Below are 7 point defects in crystals that contain tin with their maximum shift of a host atom, defect formation energy, maximum atomic spin moment and outward shift of the neighbours, all computed at the PBEsol level using VASP.

| crystal | crystal structure | defect | max. shift of a host atom (Å) | defect formation energy (eV) | max. spin moment of an atom (μB) | mean outward shift of neighbours (Å) |
|---|---|---|---|---|---|---|
| ZnSnO3 | R32 | Sn vacancy, cell of 39 atoms | 0.32 | 9.8 | 0.31 | 0.163 |
| GeSnO4 | Cmmm | Ge vacancy, cell of 23 atoms | 0.24 | 11.6 | 0.47 | 0.143 |
| ZnCdSn2O6 | R3 | Cd vacancy, cell of 39 atoms | 0.20 | 5.7 | 0.15 | 0.056 |
| SnS2 | – | Sn-on-S antisite, sheet, cell of 36 atoms | 0.18 | 2.0 | 0.23 | 0.072 |
| HfSn3O8 | Pmmm | Sn vacancy (site 3 of 3), cell of 23 atoms | 0.11 | 12.6 | 0.47 | 0.094 |
| Ni3Sn | Cu3Au type | Sn vacancy, cell of 31 atoms | 0.07 | 3.8 | 0.18 | -0.073 |
| TiPtSn | half-Heusler | Ti vacancy, cell of 23 atoms | 0.07 | 3.9 | 0.00 | 0.066 |

Mean maximum shift of a host atom: 0.22 Å for the 4 crystals that contain oxygen, 0.11 Å for the others. As the maximum shift of a host atom rises, the outward shift of the neighbours mostly rises too, though not in every case. The Cd vacancy in ZnCdSn2O6 runs against this trend: its maximum shift of a host atom is larger than that of the Sn vacancy in HfSn3O8 (0.20 Å against 0.11 Å), yet its outward shift of the neighbours, at 0.056 Å, is smaller than the 0.094 Å of the Sn vacancy in HfSn3O8.